### Elastic constant C12, Debye temperature and Poisson's ratio of crystals that contain aluminium

Below are calculated values of the elastic constant C12, Debye temperature and Poisson's ratio for 12 crystals that contain aluminium, obtained with MACE-MPA-0 in MACE. The mean atomic mass is not a result of the calculations but follows directly from the formula. Calculations of this kind do not show whether all of these crystals can be made, and some of them exist only on paper.

```
crystal,structure,mean atomic mass (u),C12 (GPa),elastic Debye temperature (K),Poisson's ratio
Sr2AlBiO6,P4/mmm,50.7,56.6,508,0.2291
Y2Sc2AlN5,R3m,36.5,118.6,699,0.2373
LuScAl2O6,P-3m1,37.0,128.8,623,0.2735
AlCo4Ge3,R3,60.1,117.7,481,0.2745
AlGaMo4C2,P-6m2,63.1,112.2,470,0.2902
AlIn3N4,P3m1,53.4,91.5,424,0.3043
NbAl5Ni4,P4/mmm,46.3,135.0,511,0.3049
AlInSbP,P-4m2,73.6,28.9,265,0.3070
Al6Ni5Rh,P4/mmm,46.5,148.5,505,0.3086
ScAl3Cd2O8,R-3m,34.2,101.4,533,0.3217
TiAlIr4,F-43m,140.6,207.7,268,0.3834
Al5As2P2N,R3m,36.1,84.3,334,0.3881
```

Of all the crystals listed, Y2Sc2AlN5 has the highest Debye temperature (699 K) and AlInSbP the lowest (265 K). On the whole, crystals with a higher mean atomic mass tend to have a lower Debye temperature, although the trend is not without exceptions.

Sr2AlBiO6 and Al5As2P2N run against this tendency. Although the mean atomic mass of Sr2AlBiO6 is higher, 50.7 u as against 36.1 u, its Debye temperature (508 K) is higher than that of Al5As2P2N (334 K). The 3 crystals that contain scandium have a mean Debye temperature of 618 K, compared with 418 K for the others. Y2Sc2AlN5 and Al5As2P2N differ little in mean atomic mass, at 36.5 u and 36.1 u, but clearly in Debye temperature, at 699 K and 334 K.